Surface energy and mean nearest-neighbour distance computed for films that contain calcium

This table holds surface energy and mean nearest-neighbour distance for 15 films that contain calcium, each obtained from PBEsol calculations run in SIESTA 5.4.2.

| crystal | crystal structure | film | surface energy (J/m²) | mean nearest-neighbour distance (Å) |
|---|---|---|---|---|
| CaIn(100) | I4/mmm | 7.3 Å | 1.0 | 3.15 |
| CaLiMg2(110) | P4/mmm | 7.7 Å | 0.7 | 3.02 |
| CaMg2Bi2(0001) | P-3m1 | 22.8 Å | 0.6 | 2.98 |
| CaBr2(001) | rutile | 8.8 Å | 0.4 | 2.78 |
| Ca2Cu(010) | Pnma | 6.2 Å | 0.9 | 2.77 |
| CaCl2(010) | Pnnm | 12.8 Å | 0.3 | 2.69 |
| CaGe2(11-20) | R-3m | 8.0 Å | 0.9 | 2.64 |
| CaZn2SbAs(11-20) | P3m1 | 4.3 Å | 0.6 | 2.61 |
| CaIn2P2(11-20) | P6_3/mmc | 6.0 Å | 1.0 | 2.58 |
| CaCu2S2(11-20) | P-3m1 | 15.4 Å | 0.8 | 2.40 |
| CaNi2Si2(100) | I4/mmm | 7.9 Å | 1.7 | 2.38 |
| Ca2NCl(11-20) | P-3m1 | 3.6 Å | 0.8 | 2.29 |
| CaF2(010) | Pmc2_1 | 8.3 Å | 0.8 | 2.22 |
| Ca2N(11-20) | R-3m | 3.6 Å | 0.9 | 2.18 |
| CaSO4(110) | F-43m | 6.0 Å | 0.2 | 1.62 |

Surface energy and mean nearest-neighbour distance look unrelated across these entries. The surface energy ranges from 0.2 J/m² for CaSO4(110) to 1.7 J/m² for CaNi2Si2(100).